**The defect formation energy and outward shift of the neighbours of selected point defects in crystals that contain sodium, as calculated**

What follows is a table of defect formation energy and outward shift of the neighbours for 10 point defects in crystals that contain sodium, computed with the unnamed code at the PBEsol level.

```
crystal,crystal structure,defect,defect formation energy (eV),mean outward shift of neighbours (Å)
Na6S5O,P31m,"S vacancy (site 2 of 3), cell of 35 atoms",0.37,-1.221
Na2SeO4,Fddd,"O vacancy, cell of 27 atoms",1.38,-0.206
NaTiO2,R3m,"Na vacancy, cell of 27 atoms",-0.07,0.061
Na6BrCl5,C2/m,"Br-on-Cl antisite (site 1 of 3), cell of 36 atoms",0.39,0.070
NaLiAg2Cl4,Pmm2,"Ag-on-Li antisite, cell of 32 atoms",2.79,0.079
Na4CuPdF8,P-1,"F vacancy (site 3 of 4), cell of 27 atoms",3.63,0.132
Na3Bi,P6_3/mmc,"Bi vacancy, cell of 23 atoms",1.46,0.139
NaSb,P2_1/c,"Na-on-Sb antisite (site 2 of 2), cell of 32 atoms",1.10,0.146
NaCrSe2,R-3m,"Cr vacancy, cell of 27 atoms",2.67,0.151
ThNa2F6,P-62m,"Th-on-Na antisite, cell of 27 atoms",4.05,0.198
```

Among the crystals listed, the highest defect formation energy belongs to the Th-on-Na antisite in ThNa2F6 (4.05 eV) and the lowest defect formation energy to the Na vacancy in NaTiO2 (-0.07 eV). Across the table, crystals with a larger outward shift of the neighbours tend to have a higher defect formation energy as well, although the trend is not strict. One departure from this trend is the Na-on-Sb antisite in NaSb: its outward shift of the neighbours of 0.146 Å is larger than that of the Ag-on-Li antisite in NaLiAg2Cl4 (0.079 Å), yet its defect formation energy, 1.10 eV, is lower than the 2.79 eV of the Ag-on-Li antisite in NaLiAg2Cl4. Averaged over the 3 crystals that contain oxygen, the defect formation energy is 0.56 eV. For the remaining crystals the mean is 2.30 eV.

Only neutral defects are included, and their energies are stated for atoms exchanged with the pure elements.